## Data on crystals that contain niobium: formation energy and mean nearest-neighbour distance

Calculated with PBEsol in SIESTA, the formation energy and mean nearest-neighbour distance of 11 crystals that contain niobium are set out below. The column of mean atomic mass follows directly from each formula rather than from the calculations.

| crystal | structure | formation energy (eV/atom) | mean nearest-neighbour distance (Å) | mean atomic mass (u) |
|---|---|---|---|---|
| NbW4 | R-3m | −0.0596 | 2.74 | 165.65 |
| NbSbTe4 | Imma | −0.1898 | 2.84 | 120.84 |
| Nb3Au | Pm-3n | −0.1122 | 2.67 | 118.92 |
| Ta2NbC3 | C2/m | −0.7189 | 2.21 | 81.81 |
| Nb4Co7Cu | P2/m | −0.1580 | 2.47 | 70.64 |
| TiNbSiGe | Pmm2 | −0.4781 | 2.60 | 60.37 |
| ZrTiNb2Si4 | Pm | −0.7923 | 2.51 | 54.66 |
| ZrHfTi2Nb2N6 | C2 | −1.9372 | 2.16 | 52.94 |
| Hf2TiNbO8 | I-4m2 | −3.2988 | 2.14 | 52.15 |
| Nb3WO8 | Cmmm | −2.5133 | 2.00 | 49.21 |
| NbVO4 | Imm2 | −2.5087 | 1.86 | 34.64 |

On the whole, a larger mean nearest-neighbour distance goes with a higher mean atomic mass. Compare TiNbSiGe with Ta2NbC3: the mean nearest-neighbour distance is 2.60 Å for TiNbSiGe and 2.21 Å for Ta2NbC3, so larger for TiNbSiGe, whereas the mean atomic mass of TiNbSiGe, 60.37 u, is lower than that of Ta2NbC3, 81.81 u. The largest mean nearest-neighbour distance in the table belongs to NbSbTe4, at 2.84 Å, and the smallest to NbVO4, at 1.86 Å.